Here I have collected elastic constant C11, elastic constant C33, formation energy and effective electron mass for 10 crystals of four elements. All values were calculated with PBEsol, using the unnamed plane-wave code.

| crystal | structure | C11 (GPa) | C33 (GPa) | formation energy (eV/atom) | electron mass (mₑ) |
|---|---|---|---|---|---|
| MgZnSn2O6 | R3 | 289 | 218.9 | -1.87 | 0.2 |
| Mg2SiSnN4 | I-4 | 225 | 184.7 | -0.82 | 0.3 |
| YSc3InN5 | R3m | 384 | 383.4 | -1.53 | 0.3 |
| Na2BeSnS4 | I-4 | 78 | 30.6 | -0.90 | 0.4 |
| AlGaBP3 | P3m1 | 174 | 241.9 | -0.24 | 0.4 |
| Li2TaNbO6 | P4/m | 248 | 501.7 | -2.60 | 0.4 |
| Sr3LiAsO6 | R-3c | 213 | 195.2 | -2.44 | 0.4 |
| Ca2ZrTiO6 | P4/mmm | 301 | 352.1 | -3.16 | 0.6 |
| Ba2HfTiO6 | P4/mmm | 323 | 328.6 | -3.32 | 0.6 |
| Sc2CuAgS4 | I-4 | 78 | 92.9 | -1.15 | 0.9 |

Li2TaNbO6 has the highest elastic constant C33 here, at 501.7 GPa, and Na2BeSnS4 the lowest, at 30.6 GPa. On the whole, the elastic constant C33 rises with the elastic constant C11: where the elastic constant C11 is higher, the elastic constant C33 is mostly higher too. For Ba2HfTiO6 and Li2TaNbO6 the order is different: Ba2HfTiO6 has the higher elastic constant C11 (323 GPa versus 248 GPa), while its elastic constant C33 (328.6 GPa) is lower than that of Li2TaNbO6 (501.7 GPa). The 3 crystals that contain tin have a mean elastic constant C33 of 144.7 GPa, the others one of 299.4 GPa.

Some of these crystals exist only on paper, and calculations of this kind cannot show whether all of them can be made.